**Crystals of space group R3 and their computed net spin moment per atom and band gap**

For 7 crystals of space group R3, the following table gives the net spin moment per atom and band gap. These values come from calculations with HSEsol, carried out in VASP. Before these calculations, the crystal structures had been relaxed with a different method, namely PBE.

```
crystal     net moment per atom (μB)  band gap (eV)
CeTaPb2O6                      0.100           1.76
SrMnFeSbO6                     0.800           1.93
SrMnFeBiO6                     0.800           2.31
Ti2MnNiO6                      0.300           2.64
ZrFe2PbO6                      0.000           2.73
MgTi2CoO6                      0.300           3.68
Na3GdBr6                       0.700           5.41
```

The band gap does not appear to follow the net spin moment per atom in any clear way for these crystals.